Calculations with PBEsol in VASP give the effective electron mass and band gap listed below for 10 crystals that contain lead.

```
crystal                 electron mass (mₑ)  band gap (eV)
Al2PbS4 (Cccm)                        0.51          2.592
Sc2ZrPbO6 (P4/mmm)                    0.42          0.849
BaPb2S3 (P-3m1)                       0.23          1.083
BeCd2PbSe4 (Pmm2)                     0.18          0.684
PbZrO3 (Pnma)                         0.38          2.608
Ba4HfSnPb2O12 (I4/mmm)                0.21          0.513
K2PbO3 (Cmcm)                         0.44          1.127
PbZrO3 (Cmcm)                         0.30          2.012
CdHgPbTe2Se (Cm)                      0.21          0.589
MgSnPb3S5 (I4mm)                      0.23          0.382
```

In most cases, the crystals with a larger band gap are also those with a larger effective electron mass. An exception is found in BeCd2PbSe4 and MgSnPb3S5: although the band gap of BeCd2PbSe4 is larger (0.684 eV against 0.382 eV), its effective electron mass is smaller than that of MgSnPb3S5 (0.18 mₑ against 0.23 mₑ).